## Films that contain oxygen and their electron affinity, ionisation energy and band gap

Below you'll find electron affinity, ionisation energy and band gap for 7 films that contain oxygen. These are calculated values. I used GPAW with HSE06@PBE. The structures were relaxed with PBEsol before these calculations.

| crystal | crystal structure | film | electron affinity (eV) | ionisation energy (eV) | band gap (eV) |
|---|---|---|---|---|---|
| Hf5S2O8(100) | – | 12 Å, S at the surface | 4.5 | 7.120 | 2.665 |
| HfO2(010) | P2_12_12 | 5.1 Å | 1.6 | 5.150 | 3.550 |
| MgGeO3(100) | Pnma | 5.1 Å | 3.7 | 7.549 | 3.836 |
| YNbO4(100) | P2_1 | 5.1 Å | 3.4 | 7.934 | 4.536 |
| ZnBeO2(110) | I-42d | 4.5 Å | 3.2 | 7.728 | 4.557 |
| AlGaO3(10-11) | R-3 | 16.1 Å | 3.8 | 8.414 | 4.576 |
| SiGeO4(010) | P2_1/c | 8.6 Å | 5.0 | 9.843 | 4.892 |

Crystals with a higher ionisation energy mostly have a larger band gap as well. It's a tendency, not a rule. HfO2(010) and Hf5S2O8(100) are a counterexample. With 7.120 eV against 5.150 eV, Hf5S2O8(100) has the higher ionisation energy. But its band gap is smaller: 2.665 eV, against 3.550 eV for HfO2(010). The largest band gap in the table belongs to SiGeO4(010) (4.892 eV). The smallest belongs to Hf5S2O8(100) (2.665 eV).